### Table of elastic constant C13 and elastic constant C12: crystals that contain oxygen

This table holds elastic constant C13 and elastic constant C12 of 13 crystals that contain oxygen. Each value is a PET-OMat-S result from UPET 0.3.1.

```
crystal    structure  C13 (GPa)  C12 (GPa)
GaPb2SbO6     P4/mmm      87.26      92.80
Sr2VPtO6      P4/mmm      96.72     108.69
VTlO3            R-3       6.21      −2.65
LaAlO3          R-3c      87.42     108.24
HfVO4        P-42_1m     149.30     191.63
AlCd2AgO4      I-42m      88.88      97.34
Ca4P2O        I4/mmm      30.68      24.90
ZrO2            I4/m      24.47      68.01
K2HfMoO6      P4/mmm      56.66      56.26
K2NbBiO6      P4/mmm      23.43      31.35
Li2TiZnO4      P-6m2      60.01     131.84
MgCoO2           R3m      71.09      88.55
AuAsO2          R-3m     100.97      61.65
```

Sorting by elastic constant C13 brings out a trend. A higher elastic constant C13 generally means a higher elastic constant C12. Against the trend, AuAsO2 has a higher elastic constant C13 than Li2TiZnO4, 100.97 GPa against 60.01 GPa, and an elastic constant C12 that is lower, 61.65 GPa against 131.84 GPa. 191.63 GPa for HfVO4 is the highest elastic constant C12 listed. The lowest is −2.65 GPa, for VTlO3.